### Crystals of four elements compared by elastic constant C13, formation energy and minimum optical phonon frequency

For 13 crystals of four elements, we calculated the elastic constant C13, formation energy and minimum optical phonon frequency with PET-OMAD-S, using UPET. The results are collected in the table that follows.

```
crystal      structure  C13 (GPa)  formation energy (eV/atom)  min. optical phonon at Γ (cm⁻¹)
Li4Au2SnPb         R3m      31.23                      -0.481                            34.82
Al2GaAs2N        I-4m2      73.83                      -0.457                            74.75
LiBe2CdGe       P4/nmm      40.19                       0.229                            58.48
GaInSb2N4         P3m1      21.93                       0.302                            25.47
Al2GaBiAs2        P3m1      31.18                      -0.155                            39.63
Cu2AuPdSn2        I4mm     100.20                      -0.206                            49.79
ZnAl4As4S          R3m      36.42                      -0.503                            47.86
Al3Ga3Sb5As       P3m1      27.57                      -0.138                            29.71
Ga3B2Sb2P3         R3m      48.00                       0.020                            34.55
AlIn4BAs6         P3m1      37.50                      -0.018                            28.18
NaLiSc2S4       P4/mmm      27.03                      -1.659                            81.43
Ta2Nb2VN5        P-6m2     154.84                      -1.334                            81.69
Li2AlGaSe4         I-4      32.78                      -0.968                            69.25
```

There is a general tendency in the table for a higher formation energy to go along with a lower minimum optical phonon frequency. Compare LiBe2CdGe and Li4Au2SnPb: the formation energy is higher for LiBe2CdGe (0.229 eV/atom, against -0.481 eV/atom), while the minimum optical phonon frequency is higher (58.48 cm⁻¹, against 34.82 cm⁻¹). Another case of this kind involves Al2GaAs2N and ZnAl4As4S. With a higher formation energy of -0.457 eV/atom against -0.503 eV/atom for ZnAl4As4S, Al2GaAs2N might be expected to follow the tendency, yet its minimum optical phonon frequency of 74.75 cm⁻¹ is higher than the 47.86 cm⁻¹ found for ZnAl4As4S. No crystal here exceeds Ta2Nb2VN5 in minimum optical phonon frequency, which reaches 81.69 cm⁻¹, and none falls below GaInSb2N4, at 25.47 cm⁻¹. If we separate the 3 crystals that contain antimony from the rest, the mean minimum optical phonon frequency comes to 29.91 cm⁻¹ for that group and 56.59 cm⁻¹ for the others. It is worth keeping in mind that such calculations cannot tell whether every one of these crystals can be produced. Some of them are known only from theory.